**Table of effective electron mass, Poisson's ratio, longitudinal speed of sound and minimum direct gap for crystals that contain tin**

The effective electron mass, Poisson's ratio, longitudinal speed of sound and minimum direct gap of 12 crystals that contain tin are given in the table. All of them were obtained from calculations with r2SCAN in VASP 6.6.1.

| crystal | electron mass (mₑ) | Poisson's ratio | longitudinal speed of sound (km/s) | minimum direct gap (eV) |
|---|---|---|---|---|
| SnS2 (I-42d) | 0.378 | 0.261 | 2.7 | 2.36 |
| Sn2SeO3 (R-3m) | 0.276 | 0.262 | 5.0 | 2.16 |
| KSnSb (P6_3mc) | 0.098 | 0.242 | 3.2 | 0.56 |
| Sn2SO3 (R-3m) | 0.303 | 0.252 | 5.4 | 2.37 |
| SiGe2SnO8 (Pmmm) | 0.283 | 0.270 | 8.7 | 2.39 |
| SnSiO4 (Pmmm) | 0.289 | 0.283 | 8.4 | 2.59 |
| Si3SnO8 (Pmmm) | 0.375 | 0.249 | 9.9 | 4.00 |
| Mg4SiSnO8 (F-43m) | 0.362 | 0.277 | 8.2 | 3.97 |
| SnSiO3 (cubic perovskite) | 0.328 | 0.259 | 7.9 | 2.49 |
| SrSnO3 (cubic perovskite) | 0.226 | 0.246 | 6.9 | 2.99 |
| TiNiSn (half-Heusler) | 0.784 | 0.265 | 5.7 | 1.34 |
| SnO2 (Pbca) | 0.219 | 0.308 | 6.6 | 1.99 |

On the whole, the minimum direct gap goes up with the longitudinal speed of sound: where the longitudinal speed of sound is higher, the minimum direct gap is mostly larger too. The tendency does not hold for SiGe2SnO8 and SrSnO3. Although SiGe2SnO8 has a higher longitudinal speed of sound (8.7 km/s against 6.9 km/s), its minimum direct gap (2.39 eV) is smaller than that of SrSnO3 (2.99 eV). Averaged over the 9 crystals that contain oxygen, the longitudinal speed of sound is 7.4 km/s. For the remaining crystals the mean is 3.9 km/s. The longitudinal speed of sound ranges from 2.7 km/s for SnS2 up to 9.9 km/s for Si3SnO8.